# Table of volume per atom and density: crystals of space group Amm2

Below are volume per atom and density for 14 crystals of space group Amm2. The values come from r2SCAN calculations run in VASP 6.6.1.

```
crystal      volume per atom (Å³)  density (g/cm³)
Al8SiCS2N4                  13.76            2.836
Mg6CuSb                     21.17            3.246
MgZn2CdS4                   21.69            3.788
YScAlN3                     12.05            4.658
GaIn3AsP3                   24.96            4.841
La2AlSi                     27.46            5.033
Sc5ZrVTe2                   22.68            5.062
Zr3SiO8                     10.88            5.465
GaIn3Sb3As                  32.02            5.538
Cu3AsSe4                    21.68            5.567
Si3Ge2PbC2                  17.15            5.576
Cd3HgTeSeS2                 28.79            5.830
HfTiSi4                     15.22            6.161
AgAu2Sn                     19.09           13.495
```

Of all entries, GaIn3Sb3As shows the largest volume per atom (32.02 Å³) and Zr3SiO8 the smallest (10.88 Å³). In this table, density and volume per atom show no clear relation. The density follows from two numbers. Divide the mean atomic mass (u) by the volume per atom (Å³) and multiply by 1.6605 for g/cm³. Compare Zr3SiO8 (density 5.465 g/cm³, volume per atom 10.88 Å³) with GaIn3Sb3As (density 5.538 g/cm³, volume per atom 32.02 Å³). Close in the first, clearly apart in the second. Of the crystals listed, 3 contain arsenic. For them the volume per atom averages 26.22 Å³. The remaining crystals average 19.09 Å³.